Here we summarize LDA calculations in VASP 6.6.1 of the volume per atom and degree of spin polarisation near the Fermi level for 6 crystals that contain molybdenum. Note that the mean atomic mass comes from the formula alone, not from the calculations.

```
crystal	volume per atom (Å³)	degree of spin polarisation (%)	mean atomic mass (u)
K2MoCl6 (Fm-3m)	23.4	99.3	43
Fe2MoB4 (Immm)	8.0	48.0	36
MnMoO4 (Cmmm)	9.7	45.5	36
AlCo2Mo (Heusler)	12.0	36.6	60
CrMoN2 (P-6m2)	8.8	33.5	44
ReMoSeS3 (P3m1)	17.5	3.5	76
```

In this table, K2MoCl6 has the highest degree of spin polarisation near the Fermi level, at 99.3 %, and ReMoSeS3 the lowest, at 3.5 %. On the whole, a higher degree of spin polarisation near the Fermi level goes with a lower mean atomic mass, but not in every case. The trend does not hold for K2MoCl6 and MnMoO4. With 99.3 % against 45.5 %, K2MoCl6 has the higher degree of spin polarisation near the Fermi level, and still its mean atomic mass, at 43 u, is higher than that of MnMoO4, at 36 u.